Using VASP at the PBE+rVV10L level, we obtain the volume per atom and lattice parameter c for 6 crystals of space group P-6m2 that contain nitrogen. The table below summarizes them. The column of mean atomic masses follows from the formulas and owes nothing to the calculations.

```
crystal  volume per atom (Å³)  mean atomic mass (u)  c (Å)
TaNbN2                   10.7                 75.47  5.585
B2SbN                    15.6                 39.35  6.383
B2AsN                    13.9                 27.64  6.865
B2PN                     12.8                 16.65  6.921
AlBN2                    12.8                 16.45  7.143
BN                        9.2                 12.41  6.768
```

AlBN2 shows the largest lattice parameter c in the table (7.143 Å), while TaNbN2 shows the smallest (5.585 Å). As a rule, though not without exception, the crystals with the higher mean atomic mass show the smaller lattice parameter c. Compare B2PN with BN. The mean atomic mass of B2PN is higher (16.65 u against 12.41 u), while its lattice parameter c is larger (6.921 Å against 6.768 Å). The series B2PN 6.921 Å, B2AsN 6.865 Å, B2SbN 6.383 Å changes only one element, moving down its group, and the lattice parameter c drops at each step.